I calculated the volume per atom and formation energy of 8 crystals of space group P3m1 that contain carbon with PBEsol in the unnamed plane-wave code, and the table below lists the results. Mean atomic masses follow from the formulas and are given here only for comparison.

| crystal | volume per atom (Å³) | mean atomic mass (u) | formation energy (eV/atom) |
|---|---|---|---|
| GePb2C | 24.50 | 124.8 | 1.0443 |
| GePb3C2 | 22.04 | 119.7 | 1.1466 |
| SnC | 15.93 | 65.4 | 0.7491 |
| GeSnCO | 15.25 | 54.8 | 0.0962 |
| Zr3Ta3Al2C4 | 14.28 | 76.5 | −0.7319 |
| Hf3Ta3Al2C4 | 13.98 | 98.4 | −0.7444 |
| Ti3Ta3Al2C4 | 12.82 | 65.7 | −0.7755 |
| WC | 12.45 | 97.9 | 0.5253 |

- I see the volume per atom and the formation energy rising together in most cases: a crystal with a larger volume per atom usually has a higher formation energy.
- An exception I find is Zr3Ta3Al2C4, whose volume per atom (14.28 Å³) is larger than that of WC (12.45 Å³) while its formation energy (−0.7319 eV/atom) is lower than that of WC (0.5253 eV/atom).
- For the 3 entries that contain germanium, the mean volume per atom comes to 20.60 Å³, compared with 13.89 Å³ for all others.
- GePb2C has the largest volume per atom in the table, 24.50 Å³, and WC the smallest, 12.45 Å³.